The following table contains calculated mean nearest-neighbour distance and density for 13 crystals of space group R-3m. All calculations used LDA and were run in CP2K 2026.2.

| crystal | mean nearest-neighbour distance (Å) | density (g/cm³) |
|---|---|---|
| SnPb4Se5 | 2.984 | 8.333 |
| Sn5Se4S | 2.921 | 6.225 |
| KYS2 | 2.804 | 3.325 |
| Mg4GaSb | 2.723 | 3.360 |
| CsGa7 | 2.678 | 5.877 |
| Mg6As3P | 2.609 | 2.932 |
| Ca2BrN | 2.571 | 3.746 |
| GeSn | 2.516 | 5.832 |
| MnS | 2.484 | 4.712 |
| AlCo | 2.435 | 6.197 |
| LaCuO2 | 1.942 | 5.558 |
| InCuO2 | 1.904 | 6.493 |
| Si3Ge3N8 | 1.824 | 5.535 |

Across the table, the density is highest for SnPb4Se5 (8.333 g/cm³) and lowest for Mg6As3P (2.932 g/cm³). For the crystals considered here, knowing the mean nearest-neighbour distance gives little indication of the density. With a mean nearest-neighbour distance of 2.723 Å for Mg4GaSb and 2.678 Å for CsGa7, the two crystals are almost equal in this respect, but the density is 3.360 g/cm³ for Mg4GaSb and 5.877 g/cm³ for CsGa7. The 3 crystals that contain tin have a mean density of 6.797 g/cm³, compared with 4.774 g/cm³ for the remainder.